For this exercise I calculated the band gap on the k-point mesh and volume per atom of 14 crystals of space group Cmce with PBE+U, running VASP 6.6.1, and collected the results in the table below. A gap below 0.1 eV counts as zero.

| crystal | gap on the k-point mesh (eV) | volume per atom (Å³) |
|---|---|---|
| Gd3GaSb3 | 0.00 | 29.0 |
| Gd3AlP3 | 0.00 | 22.3 |
| Gd2GaCu2 | 0.00 | 20.6 |
| Eu2Pd5Ge4 | 0.00 | 20.3 |
| Rb2CrO3 | 1.99 | 20.1 |
| KBaCrO3 | 0.90 | 18.7 |
| RbSrVO3 | 1.69 | 17.9 |
| KSrVO3 | 1.63 | 17.2 |
| NaSrCrO3 | 0.82 | 15.8 |
| Sr2Sc2CoO6 | 0.00 | 14.7 |
| Ca2NiF6 | 4.41 | 13.2 |
| Sm2CoO4 | 2.35 | 13.2 |
| Y2NiO4 | 3.22 | 12.4 |
| Li2Mn2SnO6 | 2.23 | 11.7 |

On the whole, band gap on the k-point mesh falls as volume per atom rises in this table, though not in every case. Compare Rb2CrO3 with Sr2Sc2CoO6: with volume per atom values of 20.1 Å³ and 14.7 Å³, the volume per atom of Rb2CrO3 is larger. Its band gap on the k-point mesh, however, is larger, at 1.99 eV against 0.00 eV. The same happens with Ca2NiF6 and Li2Mn2SnO6. Although the volume per atom of Ca2NiF6 is larger than that of Li2Mn2SnO6 (13.2 Å³ and 11.7 Å³), the band gap on the k-point mesh of Ca2NiF6 is larger: 4.41 eV compared with 2.23 eV. The 3 crystals that contain gadolinium have a mean band gap on the k-point mesh of 0.00 eV. For the others the mean is 1.75 eV. Compare Eu2Pd5Ge4 and Rb2CrO3: almost equal in volume per atom, at 20.3 Å³ and 20.1 Å³, yet far apart in band gap on the k-point mesh, at 0.00 eV and 1.99 eV.